### Calculated density, band gap and formation energy of crystals that contain rubidium

This table holds 10 crystals that contain rubidium. The density, band gap and formation energy shown for each were calculated with PBEsol in Quantum ESPRESSO.

```
crystal     structure  density (g/cm³)  band gap (eV)  formation energy (eV/atom)
Rb2NaScF6       Fm-3m             3.70            7.0                       -3.33
Rb4Br3F         Pm-3m             3.37            4.0                       -1.98
RbTcO4         I4_1/a             3.69            3.5                       -1.77
Cs3RbI4         Im-3m             4.61            3.5                       -1.69
Rb2InCuCl6      Fm-3m             3.74            0.0                       -1.39
Rb3SbBr6        Fm-3m             3.41            2.8                       -1.39
Rb2KAuO        P4/mmm             4.53            0.2                       -0.65
Rb2TeSe4         C2/m             4.68            0.7                       -0.62
RbIrS2           R-3m             5.80            0.0                       -0.44
RbW3            Fm-3m            14.88            0.0                        1.99
```

The highest formation energy in the table belongs to RbW3 (1.99 eV/atom), the lowest to Rb2NaScF6 (-3.33 eV/atom). A higher formation energy tends to come with a smaller band gap here, although the pattern is not strict. Not every pair fits. The band gap of Rb2TeSe4 is larger than that of Rb2InCuCl6 (0.7 eV against 0.0 eV), although the formation energy of Rb2TeSe4 is higher (-0.62 eV/atom against -1.39 eV/atom).